# A comparison of net spin moments per atom across crystals of three elements

For 10 crystals of three elements, the net spin moments per atom were calculated with r2SCAN, using the unnamed code, and the results are collected in the following table. Unlike the other quantities, the mean atomic mass is not calculated but derived from the chemical formula.

```json
[
  {"crystal": "Al2NiS4", "structure": "C2/m", "net moment per atom (μB)": 0.000, "mean atomic mass (u)": 34},
  {"crystal": "Ca2VO4", "structure": "I4/mmm", "net moment per atom (μB)": 0.141, "mean atomic mass (u)": 28},
  {"crystal": "CrCdF6", "structure": "R-3", "net moment per atom (μB)": 0.250, "mean atomic mass (u)": 35},
  {"crystal": "K3MoBr6", "structure": "Fm-3m", "net moment per atom (μB)": 0.300, "mean atomic mass (u)": 69},
  {"crystal": "HfNiO3", "structure": "R-3", "net moment per atom (μB)": 0.400, "mean atomic mass (u)": 57},
  {"crystal": "FeRu5Sn6", "structure": "C2/m", "net moment per atom (μB)": 0.479, "mean atomic mass (u)": 106},
  {"crystal": "SrNiO2", "structure": "Cmcm", "net moment per atom (μB)": 0.500, "mean atomic mass (u)": 45},
  {"crystal": "Mn5CoSn6", "structure": "Immm", "net moment per atom (μB)": 1.327, "mean atomic mass (u)": 87},
  {"crystal": "Fe2Co3Ni3", "structure": "P4mm", "net moment per atom (μB)": 1.644, "mean atomic mass (u)": 58},
  {"crystal": "TbNiSb", "structure": "half-Heusler", "net moment per atom (μB)": 2.000, "mean atomic mass (u)": 113}
]
```

TbNiSb stands at the upper end of the range, with a net spin moment per atom of 2.000 μB, and Al2NiS4 at the lower end, with 0.000 μB. Crystals with a higher mean atomic mass tend, on the whole, to have a larger net spin moment per atom as well. One departure concerns K3MoBr6 and SrNiO2. With a mean atomic mass of 69 u, K3MoBr6 exceeds SrNiO2 (45 u), while its net spin moment per atom, at 0.300 μB, is smaller than that of SrNiO2, at 0.500 μB.